Below are band gap, mean nearest-neighbour distance and surface energy of 10 films with (11-20) faces. All values were calculated in GPAW with PBE.

```
crystal           crystal structure   film  band gap (eV)  mean nearest-neighbour distance (Å)  surface energy (J/m²)
CdHg2Te2S(11-20)               P3m1  9.1 Å          0.931                                 2.68                  0.102
ZnTe(11-20)                wurtzite  4.3 Å          2.695                                 2.59                  0.173
BaGeF6(11-20)                  R-3m  7.5 Å          5.732                                 1.96                  0.193
Ge4SnC(11-20)                  P3m1  5.9 Å          0.000                                 2.27                  0.230
ZnS(11-20)                   P6_3mc  9.6 Å          2.471                                 2.31                  0.400
CaGa2(11-20)                 P6/mmm  8.6 Å          0.000                                 2.80                  0.947
SiC(11-20)                    P-6m2  7.7 Å          0.900                                 1.69                  1.742
RuMo(11-20)                 WC type  6.9 Å          0.000                                 2.60                  2.651
HfNbCN(11-20)                   R3m  6.4 Å          0.000                                 2.12                  2.887
NbVC(11-20)                    P3m1  4.5 Å          0.000                                 2.02                  3.006
```

Mean band gap: 0.225 eV for the 4 crystals that contain carbon, 1.972 eV for the rest. In most cases a crystal with a larger band gap has a lower surface energy. The trend does not hold for SiC(11-20) and Ge4SnC(11-20). SiC(11-20) has the larger band gap, 0.900 eV against 0.000 eV, but its surface energy is higher, 1.742 J/m² against 0.230 J/m².